**Density and mean nearest-neighbour distance: calculated values for crystals of two elements**

The table lists the density and mean nearest-neighbour distance of 13 crystals of two elements, calculated with EAM in LAMMPS. Unlike the calculated properties, the mean atomic mass requires nothing beyond the formula.

| crystal | mean atomic mass (u) | density (g/cm³) | mean nearest-neighbour distance (Å) |
|---|---|---|---|
| AgAu5 (C2/m) | 182.12 | 17.91 | 2.863 |
| TiAu8 (I4/mmm) | 180.40 | 17.39 | 2.891 |
| W7Mo (Pm-3) | 172.85 | 17.29 | 2.625 |
| TaMo3 (Cu3Au type) | 117.20 | 11.25 | 2.903 |
| TiW (R3) | 115.85 | 11.11 | 2.649 |
| TiTa (P4/mmm) | 114.41 | 10.85 | 2.793 |
| CoAg (Fdd2) | 83.40 | 9.70 | 2.615 |
| TiMo8 (I4/mmm) | 90.61 | 9.54 | 2.719 |
| Cu4Ag3 (I4/mmm) | 82.54 | 9.45 | 2.637 |
| TiMo3 (P2/m) | 83.93 | 8.67 | 2.710 |
| Fe7Pd (Cmmm) | 62.17 | 8.52 | 2.474 |
| TaAl2 (P6_222) | 78.30 | 7.46 | 2.779 |
| Al2Co (antifluorite) | 37.63 | 4.21 | 2.437 |

Crystals with a larger mean nearest-neighbour distance tend to have a higher mean atomic mass. TaAl2 and W7Mo run against this tendency. Although the mean nearest-neighbour distance of TaAl2 is larger, 2.779 Å as against 2.625 Å, its mean atomic mass (78.30 u) is lower than that of W7Mo (172.85 u). No crystal in the table exceeds the mean nearest-neighbour distance of TaMo3, which is 2.903 Å, and none falls below that of Al2Co, which is 2.437 Å.